Below are 18 crystals of three elements with their elastic constant C11, transverse speed of sound, Poisson's ratio and elastic constant C33, all computed with PET-OMat-S using UPET 0.3.1.

| crystal | C11 (GPa) | transverse speed of sound (km/s) | Poisson's ratio | C33 (GPa) |
|---|---|---|---|---|
| HfRuN2 (P4/mmm) | 416.2 | 3.223 | 0.298 | 574.09 |
| Nb2RuC (P6_3/mmc) | 379.6 | 3.204 | 0.328 | 409.60 |
| TaNbP2 (P4/mmm) | 268.9 | 2.926 | 0.318 | 382.82 |
| HfVO4 (P-42_1m) | 284.9 | 3.798 | 0.294 | 380.39 |
| ZrNi6Si4 (P-6m2) | 273.4 | 3.377 | 0.314 | 281.87 |
| FeCo2Pd (P4mm) | 275.6 | 2.710 | 0.317 | 227.03 |
| MgTaPt2 (P4/mmm) | 272.3 | 2.291 | 0.277 | 220.71 |
| CuPd2Sn (P3m1) | 107.5 | 1.436 | 0.410 | 183.53 |
| TiTaAl2 (P4/mmm) | 262.6 | 3.113 | 0.273 | 167.44 |
| Al4CoRh (R-3m) | 164.0 | 2.696 | 0.368 | 164.81 |
| Fe6SiSn2 (P-62m) | 157.5 | 1.894 | 0.383 | 150.03 |
| GaAlAs2 (P3m1) | 120.3 | 3.018 | 0.242 | 137.59 |
| Si14SnPb (P-42m) | 122.7 | 3.757 | 0.242 | 122.76 |
| ZnPbS2 (R-3m) | 76.6 | 1.240 | 0.424 | 109.96 |
| LiYGe (P6_3mc) | 134.6 | 3.380 | 0.168 | 109.75 |
| BaAlAg2 (R-3m) | 79.5 | 1.677 | 0.323 | 62.23 |
| GaAgTe2 (P-4m2) | 63.3 | 1.675 | 0.324 | 55.84 |
| Sr2PCl (R-3m) | 64.0 | 2.314 | 0.252 | 41.59 |

Crystals with a higher transverse speed of sound tend to have a lower Poisson's ratio. Not every pair fits. Although the transverse speed of sound of Nb2RuC is higher than that of MgTaPt2 (3.204 km/s, 2.291 km/s), its Poisson's ratio, 0.328, is higher than the 0.277 of MgTaPt2. ZnPbS2 has the highest Poisson's ratio in the table (0.424), and LiYGe has the lowest Poisson's ratio (0.168).